## The elastic constant C12, elastic constant C44 and elastic constant C33 of crystals of space group I4/mcm

Below are calculated elastic constant C12, elastic constant C44 and elastic constant C33 for 6 crystals of space group I4/mcm. The calculations used r2SCAN and ran in GPAW 26.7.0. The mean atomic mass is not a calculated result. It follows directly from each formula.

| crystal | C12 (GPa) | mean atomic mass (u) | C44 (GPa) | C33 (GPa) |
|---|---|---|---|---|
| CoGe2 | 71 | 68.1 | 50.61 | 278.8 |
| Al2Cu | 85 | 39.2 | 28.08 | 201.7 |
| GaTlTe2 | 18 | 132.3 | 15.17 | 68.7 |
| InTlTe2 | 16 | 143.6 | 13.54 | 60.6 |
| InTlSe2 | 17 | 119.3 | 12.08 | 80.9 |
| TlSe | 17 | 141.7 | 10.85 | 70.6 |

At the top for elastic constant C44 stands CoGe2, with 50.61 GPa. At the bottom stands TlSe, with 10.85 GPa. The elastic constant C12 and the elastic constant C44 tend to rise together. Where the elastic constant C12 is higher, the elastic constant C44 is usually higher too. Not every crystal fits. TlSe has a higher elastic constant C12 than InTlTe2, 17 GPa against 16 GPa. Yet its elastic constant C44 is lower, 10.85 GPa against 13.54 GPa.